Calculated estimated Vickers hardness, mean nearest-neighbour distance and elastic constant C12 of crystals of space group P3m1

Calculations with MACE-MPA-0 in MACE 0.3.16 were carried out for 7 crystals of space group P3m1. The table gives the resulting estimated Vickers hardness, mean nearest-neighbour distance and elastic constant C12. It should be borne in mind that these calculations do not show whether every crystal listed can be made. Some are known only as hypothetical structures.

```
crystal	estimated Vickers hardness (GPa)	mean nearest-neighbour distance (Å)	C12 (GPa)
In3As2P	3	2.63	42.33
AlGa2SbP2	5	2.43	44.01
Si2Ge2SnC	5	2.20	64.06
Al2GaB3As6	5	2.21	52.70
Al3As2P	6	2.43	62.92
Ga3As2P	6	2.43	46.46
Al2InN3	13	1.93	112.00
```

Crystals with a larger mean nearest-neighbour distance tend to have a lower elastic constant C12, although the relation is not strict. Not every pair follows the trend, however. Al3As2P has a larger mean nearest-neighbour distance than Al2GaB3As6, with 2.43 Å compared with 2.21 Å, but its elastic constant C12 of 62.92 GPa is higher than the 52.70 GPa of Al2GaB3As6.